## Calculated outward shift of the neighbours, maximum shift of a host atom and defect formation energy for point defects in crystals that contain tin

This table reports calculated outward shift of the neighbours, maximum shift of a host atom and defect formation energy for 9 point defects in crystals that contain tin. The calculations used LDA in VASP 6.6.1.

| crystal | crystal structure | defect | mean outward shift of neighbours (Å) | max. shift of a host atom (Å) | defect formation energy (eV) |
|---|---|---|---|---|---|
| Cs2SnCl6 | Fm-3m | Cl vacancy, cell of 35 atoms | 0.078 | 0.1 | 2.52 |
| SiSn | Imm2 | Sn vacancy (site 3 of 3), cell of 29 atoms | -0.780 | 2.5 | 0.95 |
| MgSn2Br6 | P-31m | Mg-on-Sn antisite, cell of 27 atoms | -0.246 | 0.2 | -2.21 |
| CuSn | NiAs type | Sn vacancy, cell of 31 atoms | 0.049 | 0.1 | 1.80 |
| Si3Ge4Sn | P-43m | Si-on-Ge antisite, cell of 32 atoms | -0.037 | 0.0 | 0.05 |
| SiGeSn2O8 | Cmm2 | Sn vacancy (site 1 of 2), cell of 23 atoms | 0.067 | 0.1 | 11.35 |
| HfSnO4 | P2_1/m | Hf vacancy, cell of 23 atoms | 0.154 | 0.3 | 17.77 |
| Ge2Sn | P3m1 | Sn vacancy (site 2 of 2), cell of 23 atoms | -0.428 | 0.6 | 2.55 |
| Cd2SnO4 | spinel | Sn vacancy, cell of 27 atoms | 0.258 | 0.3 | 10.27 |

Across the table, outward shift of the neighbours and defect formation energy tend to increase together: crystals with a larger outward shift of the neighbours mostly have a higher defect formation energy. The Mg-on-Sn antisite in MgSn2Br6 and the Sn vacancy in SiSn depart from this tendency. The Mg-on-Sn antisite in MgSn2Br6 has the larger outward shift of the neighbours (-0.246 Å against -0.780 Å), yet its defect formation energy (-2.21 eV) is lower than that of the Sn vacancy in SiSn (0.95 eV). A mean defect formation energy of 13.13 eV is found for the 3 crystals that contain oxygen, against 0.94 eV for the rest. With 17.77 eV, the Hf vacancy in HfSnO4 shows the highest defect formation energy of the crystals listed, whereas the Mg-on-Sn antisite in MgSn2Br6 shows the lowest defect formation energy, -2.21 eV. The defects considered carry no charge, and the energies refer to exchange of atoms with the pure elements.